**Results: density, band gap and volume per atom of crystals of space group Fm-3m**

This section reports the density, band gap and volume per atom of 15 crystals of space group Fm-3m. The values were calculated with SIESTA 5.4.2, using AM05. The mean atomic mass listed for each crystal is fixed by its formula rather than computed.

| crystal | mean atomic mass (u) | density (g/cm³) | band gap (eV) | volume per atom (Å³) |
|---|---|---|---|---|
| AlCu3 | 54 | 7.543 | 0.00 | 11.98 |
| Ba2NiMoO6 | 53 | 6.779 | 0.52 | 12.87 |
| Ba2TiNbO6 | 51 | 6.458 | 0.00 | 13.15 |
| Sr2FeWSe6 | 89 | 6.124 | 0.00 | 24.10 |
| Sr2TiSnO6 | 44 | 5.689 | 3.09 | 12.78 |
| Ba6GeSnO2 | 105 | 5.540 | 0.00 | 31.39 |
| Cs2PtF6 | 64 | 5.160 | 2.74 | 20.56 |
| RbKCd2F6 | 46 | 4.394 | 3.17 | 17.51 |
| K2PtH6 | 31 | 3.409 | 4.04 | 15.12 |
| K2PtCl6 | 54 | 3.382 | 1.74 | 26.51 |
| Rb2TeCl6 | 57 | 2.922 | 2.49 | 32.28 |
| NaSbF6 | 32 | 2.874 | 4.44 | 18.68 |
| NaAsF6 | 26 | 2.613 | 4.67 | 16.83 |
| NaPF6 | 21 | 2.304 | 7.17 | 15.13 |
| NaNF6 | 19 | 2.187 | 1.56 | 14.33 |

Of the crystals listed, AlCu3 has the highest density, 7.543 g/cm³, and NaNF6 has the lowest density, 2.187 g/cm³. In general, the density is lower where the band gap is larger. This does not hold for K2PtH6 compared with NaNF6. With a larger band gap, 4.04 eV versus 1.56 eV, K2PtH6 nonetheless has a higher density, 3.409 g/cm³ versus 2.187 g/cm³. Sr2TiSnO6 and K2PtCl6 likewise depart from the tendency. The band gap of Sr2TiSnO6 is larger (3.09 eV versus 1.74 eV), but its density of 5.689 g/cm³ is higher than the 3.382 g/cm³ obtained for K2PtCl6. Descending the group for the exchanged element (NaNF6 2.187 g/cm³, NaPF6 2.304 g/cm³, NaAsF6 2.613 g/cm³, NaSbF6 2.874 g/cm³), each step raises the density. Averaged over the 4 crystals that contain sodium, the density is 2.494 g/cm³. For the remaining crystals the mean is 5.218 g/cm³.